### Table of distance to the site's neighbours and change in volume per atom: point defects in crystals that contain arsenic

For 10 point defects in crystals that contain arsenic, UPET calculations at the PET-OMAD-S+D3(BJ) level give the distance to the site's neighbours and change in volume per atom shown below.

| crystal | crystal structure | defect | mean distance to neighbours (Å) | change in volume (%) |
|---|---|---|---|---|
| Ga3SbAs2 | P3m1 | Se-doped, cell of 24 atoms | 2.5557 | 0.94 |
| GaIn3AsP3 | Cm | Cd-doped, cell of 32 atoms | 2.4953 | -0.13 |
| AlGa3Sb2As2 | Pmm2 | 12.5% Ge | 2.4143 | 0.13 |
| Ga4AsN3 | P-43m | Sn-doped, cell of 32 atoms | 2.2014 | 1.89 |
| Ga5InSb4As2 | P3m1 | Se-doped, cell of 36 atoms | 2.6076 | 0.62 |
| GaAs | zinc blende | 6.25% Si | 2.3545 | -0.09 |
| In7SbAs6 | I-4m2 | 7.14% Sn | 2.6957 | 0.30 |
| Al3BAs4 | Amm2 | Zn-doped, cell of 32 atoms | 2.4659 | 2.28 |
| AlGa2SbAs2 | P3m1 | 12.5% Zn | 2.4990 | -0.57 |
| Ga3In2As4P | I-4m2 | 25% Se | 2.6048 | 2.38 |

- No clear link between change in volume per atom and distance to the site's neighbours appears here.
- The 5 entries that contain antimony average 0.28 % in change in volume per atom, against 1.27 % for all other entries.
- The change in volume per atom is largest for Ga3In2As4P with 25% Se, at 2.38 %, and smallest for AlGa2SbAs2 with 12.5% Zn, at -0.57 %.